The table covers 12 films that contain caesium. For each one it lists the ionisation energy and electron affinity, as calculated in Quantum ESPRESSO 7.5 with PBEsol.

| crystal | crystal structure | film | ionisation energy (eV) | electron affinity (eV) |
|---|---|---|---|---|
| Cs2IF(100) | P4/mbm | 8.7 Å | 3.4 | 0.78 |
| CsI(001) | – | 8 Å, Cs at the surface | 5.5 | 1.48 |
| CsRbSe(100) | P4/nmm | 11.5 Å | 3.2 | 1.61 |
| Cs5I2Cl3(110) | – | 14 Å, I at the surface | 5.0 | 1.73 |
| Cs2HfS3(010) | P2_1/m | 3.9 Å | 4.6 | 2.14 |
| CsCdBr3(10-10) | P6_3/mmc | 6.6 Å | 5.7 | 2.53 |
| CsCrCl3(100) | C2/m | 6.2 Å | 3.1 | 2.86 |
| Cs2Ga2Br3Cl3(110) | Fmm2 | 7.5 Å | 5.7 | 3.12 |
| CsPbI3(010) | Pnma | 7.1 Å | 5.9 | 3.39 |
| CsTlP2S6(100) | Imm2 | 7.1 Å | 5.7 | 3.89 |
| Cs2GeCl6(111) | Fm-3m | 11.8 Å | 6.5 | 4.24 |
| Cs2NiF6(110) | Fm-3m | 6.2 Å | 7.3 | 5.53 |

If we sort the table by ionisation energy, Cs2NiF6(110) comes out on top with 7.3 eV and CsCrCl3(100) at the bottom with 3.1 eV. In most cases, going to a crystal with a higher ionisation energy also brings a larger electron affinity. The tendency does not hold everywhere. Take CsI(001) and CsCrCl3(100): CsI(001) has the higher ionisation energy, 5.5 eV against 3.1 eV, but its electron affinity of 1.48 eV is smaller than the 2.86 eV of CsCrCl3(100).